Screening of crystals of space group P3m1 by densities of states near the Fermi level

For this screening we calculated the densities of states near the Fermi level of 19 crystals of space group P3m1 using PBE as implemented in CP2K, and the results are collected in the table. Before these calculations, all structures had been relaxed with PBEsol. The column with the mean atomic mass needs no calculation, since it follows from the chemical formula.

```
crystal       mean atomic mass (u)  DOS within 0.2 eV of the Fermi level (states/eV per atom)
Si3Ge2SnC2                    46.5                                                      0.108
GaCuS2                        49.3                                                      0.110
Cd2SnTeSe2                   104.8                                                      0.141
Cd3SnO4                       65.0                                                      0.150
MoSi4C5                       26.8                                                      0.154
Al2Cu2Ag2Au3                 109.7                                                      0.278
VW2CN2                        76.4                                                      0.342
InNi2AuBi                    127.6                                                      0.378
HfSi2Ge2C                     65.3                                                      0.395
NbSi3C4                       28.2                                                      0.409
WMoC                          97.3                                                      0.465
GeSnPbC                      102.6                                                      0.481
CrW3CN3                       82.2                                                      0.484
AlNiCu                        49.7                                                      0.546
CoNiSbAs                      78.6                                                      0.630
HfTaSnC                      122.5                                                      0.632
AlRh                          64.9                                                      0.700
RuMoSiC                       59.3                                                      0.964
MnFeNi                        56.5                                                      1.284
```

In this table, the density of states near the Fermi level and the mean atomic mass show no clear relation to each other.